**Crystals of space group Cc: lattice parameter c, lattice parameter b and Debye temperature**

The lattice parameter c, lattice parameter b and Debye temperature of 7 crystals of space group Cc were calculated with tblite at the GFN1-xTB level and are collected in the table.

| crystal | c (Å) | b (Å) | elastic Debye temperature (K) |
|---|---|---|---|
| In3AsP2 | 7.3503 | 12.74 | 232 |
| AlGaInAs3 | 7.0655 | 12.14 | 241 |
| Al2GaAs3 | 6.9124 | 11.96 | 304 |
| Ga2InAsP2 | 7.0185 | 12.20 | 308 |
| Si2Ge3Sn | 7.1096 | 12.31 | 317 |
| Al3As2P | 6.8091 | 11.80 | 368 |
| Al3AsP2 | 6.8040 | 11.79 | 423 |

Of these crystals, Al3AsP2 has the highest Debye temperature, at 423 K, whilst In3AsP2 has the lowest Debye temperature, at 232 K. The Debye temperature generally runs against the lattice parameter c: where one is larger, the other is usually lower. Compare Si2Ge3Sn and Al2GaAs3: 7.1096 Å against 6.9124 Å for the lattice parameter c, but 317 K against 304 K for the Debye temperature, so the Debye temperature of Si2Ge3Sn is higher despite its larger lattice parameter c. Averaged over the 3 crystals that contain indium, the Debye temperature is 260 K. For the others it is 353 K.